### Crystals of space group Imm2: bulk modulus, mean nearest-neighbour distance and density

So we have 8 crystals of space group Imm2. For each, the table shows the bulk modulus, mean nearest-neighbour distance and density, calculated with MACE-MPA-0. The code was MACE.

```
crystal      bulk modulus (GPa)  mean nearest-neighbour distance (Å)  density (g/cm³)
AlGaIn2O6                    96                                 1.88             4.30
HfTi2TaO8                   192                                 1.99             6.95
Zn4CuO5                     123                                 1.99             5.44
WMo3C4                      394                                 2.19            10.49
Zr2HfTiNbN5                 268                                 2.20             8.32
Mg5TeSeS3                    48                                 2.54             2.69
YTiFe2Co2                   124                                 2.56             7.06
Mg3Te2Se                     40                                 2.67             3.57
```

The bulk modulus runs from 40 GPa for Mg3Te2Se up to 394 GPa for WMo3C4. Put the density next to the bulk modulus. Mostly, when one goes up, so does the other. Here's an exception. The density of YTiFe2Co2, 7.06 g/cm³, is higher than the 6.95 g/cm³ of HfTi2TaO8. Even so, the bulk modulus of YTiFe2Co2 is lower: 124 GPa, where HfTi2TaO8 has 192 GPa.